This table gives calculated Poisson's ratio, elastic constant C12 and mean nearest-neighbour distance of 6 crystals that contain iridium. The calculations were done with PBEsol in GPAW.

```
crystal   structure  Poisson's ratio  C12 (GPa)  mean nearest-neighbour distance (Å)
CuIr2        I4/mcm           0.4140     257.57                                 2.39
ZrIrSi3        I4mm           0.3978     156.27                                 2.43
TiAl5Ir      P4/mmm           0.2717      52.88                                 2.58
LiGa2Ir     Heusler           0.3577     131.74                                 2.61
TiAlIrRu      F-43m           0.2592     150.48                                 2.62
Ta2IrW       P4/mmm           0.3500     257.35                                 2.76
```

The mean nearest-neighbour distance ranges from 2.39 Å for CuIr2 to 2.76 Å for Ta2IrW. For most crystals, the higher the Poisson's ratio, the smaller the mean nearest-neighbour distance. The trend does not always hold. LiGa2Ir has a higher Poisson's ratio than TiAl5Ir (0.3577 against 0.2717), yet its mean nearest-neighbour distance is larger: 2.61 Å compared with 2.58 Å.